Below you will find 14 crystals that contain aluminium. Their formation energy and mean nearest-neighbour distance were computed with LDA in VASP. The mean atomic mass in the table is not a calculated result. It follows directly from the formula.

```
crystal,structure,formation energy (eV/atom),mean nearest-neighbour distance (Å),mean atomic mass (u)
InAlN2,I-42d,-0.945,1.9513,42.45
LaLuAl2O6,R32,-3.762,1.9558,46.38
Y2MnAlO6,P4/mmm,-3.228,1.9776,35.57
Al3InN4,Pmmm,-1.073,2.0371,31.47
AlInCo4,P-6m2,0.056,2.3586,62.92
AlNi,P2_13,-0.680,2.3724,42.84
Al4Ni3Pt,R3,-0.777,2.4035,59.89
Al2PdSi2,P-3m1,-0.099,2.4542,43.31
AlCo2Pb2,P-3m1,0.066,2.5150,111.85
TaMnAlCo,F-43m,-0.439,2.5257,80.45
Al2TeSe,P-3m1,-0.471,2.5362,65.13
AlAgTe2,P3m1,-0.176,2.6073,97.51
NbAlRu2,P4/mmm,-0.569,2.6262,80.51
Al2In10Sb10AsP,P1,-0.096,2.6765,105.24
```

On the whole, a larger mean nearest-neighbour distance goes with a higher mean atomic mass in this table. Expect some exceptions. Compare Al2PdSi2 with AlInCo4: Al2PdSi2 has a larger mean nearest-neighbour distance (2.4542 Å versus 2.3586 Å), and still its mean atomic mass of 43.31 u is lower than the 62.92 u of AlInCo4. Likewise, NbAlRu2 and AlCo2Pb2 do not follow the pattern. Although the mean nearest-neighbour distance of NbAlRu2 (2.6262 Å) is larger than that of AlCo2Pb2 (2.5150 Å), the mean atomic mass of NbAlRu2 (80.51 u) is lower than that of AlCo2Pb2 (111.85 u). AlCo2Pb2 and Al2TeSe have nearly the same mean nearest-neighbour distance (2.5150 Å and 2.5362 Å), but their mean atomic mass differs clearly: 111.85 u against 65.13 u. Al2In10Sb10AsP comes out on top in mean nearest-neighbour distance, at 2.6765 Å, while InAlN2 sits at the bottom with 1.9513 Å.